# Comparison of maximum atomic spin moment and volume per atom across crystals that contain caesium

The table below lists the maximum atomic spin moment and volume per atom of 8 crystals that contain caesium, as calculated with PBE in VASP. The column of mean atomic masses was derived from the formulas, not from the calculations.

| crystal | structure | mean atomic mass (u) | max. spin moment of an atom (μB) | volume per atom (Å³) |
|---|---|---|---|---|
| Cs2NiP2 | Cmcm | 77.3 | 0.0 | 30.6 |
| Cs6CdNiO2 | P-6m2 | 100.1 | 0.8 | 44.6 |
| Cs2CoP2 | Cmcm | 77.3 | 1.0 | 31.0 |
| Cs7CrAs4 | Pmn2_1 | 106.8 | 0.0 | 52.9 |
| Cs3CoGe4 | Pmmn | 93.5 | 0.9 | 36.4 |
| CsTiBr3 | P6_3/mmc | 84.1 | 1.2 | 33.2 |
| Cs2NiBi2 | Cmcm | 148.5 | 0.0 | 41.0 |
| CsLaTaFeO6 | F-43m | 60.5 | 4.0 | 13.6 |

The table may be divided into the 3 crystals that contain nickel and the others. The mean maximum atomic spin moment is 0.3 μB in the first group and 1.4 μB in the second. As a rule, though not without exceptions, the maximum atomic spin moment is smaller for those crystals whose mean atomic mass is higher. An exception to this is found in Cs3CoGe4 and Cs2NiP2. The mean atomic mass of Cs3CoGe4 is higher (93.5 u against 77.3 u), yet its maximum atomic spin moment is larger, at 0.9 μB compared with 0.0 μB.

PBE usually gives volumes slightly larger than measured, and so densities slightly too low.